The table lists density of states near the Fermi level and mean nearest-neighbour distance for 14 crystals of two elements, calculated with RPBE in Quantum ESPRESSO 7.5.

```
crystal    structure  DOS within 0.2 eV of the Fermi level (states/eV per atom)  mean nearest-neighbour distance (Å)
Ta3Hg     Cu3Au type                                                      1.275                                2.986
ZnPt3     Cu3Au type                                                      0.931                                2.795
IrMo3          P-6m2                                                      1.003                                2.767
FeRh       CsCl type                                                      1.020                                2.635
HfNi2    cubic Laves                                                      0.622                                2.615
ScNi2    cubic Laves                                                      0.810                                2.615
LuS      zinc blende                                                      0.510                                2.599
FeCo       CsCl type                                                      0.621                                2.489
ScBe5         P6/mmm                                                      0.260                                2.281
NbC        rock salt                                                      0.376                                2.249
ZnBe5         P6/mmm                                                      0.198                                2.221
TiC        rock salt                                                      0.149                                2.177
VC         rock salt                                                      0.580                                2.087
FeB4            Pnnm                                                      0.346                                1.768
```

Ta3Hg has the highest density of states near the Fermi level in the table, 1.275 states/eV per atom. The lowest density of states near the Fermi level, 0.149 states/eV per atom, belongs to TiC. Crystals with a larger mean nearest-neighbour distance mostly have a higher density of states near the Fermi level.

One exception is ScBe5 compared with VC: its mean nearest-neighbour distance is larger (2.281 Å against 2.087 Å), but its density of states near the Fermi level is lower (0.260 states/eV per atom against 0.580 states/eV per atom). Of the crystals listed, 3 contain carbon. Their mean density of states near the Fermi level is 0.368 states/eV per atom, compared with 0.691 states/eV per atom for the others.